For 8 crystals that contain oxygen, the table gives the band gap, mean nearest-neighbour distance and density as calculated with PBE in Quantum ESPRESSO.

\begin{tabular}{lrrrr}
\hline
crystal & structure & band gap (eV) & mean nearest-neighbour distance (Å) & density (g/cm³) \\
\hline
BSbO4 & P6\_422 & 2.1 & 1.543 & 3.7 \\
NaAlSi2O6 & C2/c & 5.3 & 1.731 & 3.2 \\
HfSiGeO6 & P2 & 4.4 & 1.706 & 3.7 \\
Zn5BeO6 & P31m & 1.3 & 1.856 & 5.3 \\
CaRuSO2 & P4/mmm & 0.0 & 2.213 & 4.5 \\
BaSrPb2O6 & P4/mmm & 0.0 & 2.334 & 7.5 \\
SiO2 & C2 & 5.7 & 1.628 & 1.9 \\
Li4IrRuO6 & C2 & 0.0 & 2.049 & 6.3 \\
\hline
\end{tabular}

Crystals with a larger band gap tend to have a lower density, though not without exception. Compare Zn5BeO6 and CaRuSO2: the first has the larger band gap, 1.3 eV against 0.0 eV, but its density is higher, 5.3 g/cm³ against 4.5 g/cm³.

Volumes calculated with PBE tend to exceed measured ones a little, so the densities come out slightly low. These calculations leave open whether all the crystals can be made, and a number of them exist only on paper.